Calculations with r2SCAN+rVV10 in the unnamed plane-wave code have given us the volume per atom and density of 6 crystals of space group Cmmm, which are set out in the table below. The mean atomic mass depends only on the formula, so it is not an outcome of the calculations.

```
crystal   volume per atom (Å³)  density (g/cm³)  mean atomic mass (u)
MgPb2Se3                  31.8             5.89                   113
ZnCd2Te3                  31.1             5.99                   112
Al2TlAs3                  22.6             5.91                    81
AlGa2P3                   19.1             3.76                    43
SiGeS4                    18.5             3.43                    38
MgHg2O3                   15.7             8.33                    79
```

Of all the entries, MgPb2Se3 shows the largest volume per atom, namely 31.8 Å³, and MgHg2O3 the smallest, namely 15.7 Å³. Looking across the table, the mean atomic mass and the volume per atom mostly move together, so that a higher mean atomic mass usually comes with a larger volume per atom. This tendency does not hold everywhere. MgHg2O3 has a higher mean atomic mass than AlGa2P3 (79 u against 43 u), yet its volume per atom of 15.7 Å³ is smaller than the 19.1 Å³ of AlGa2P3.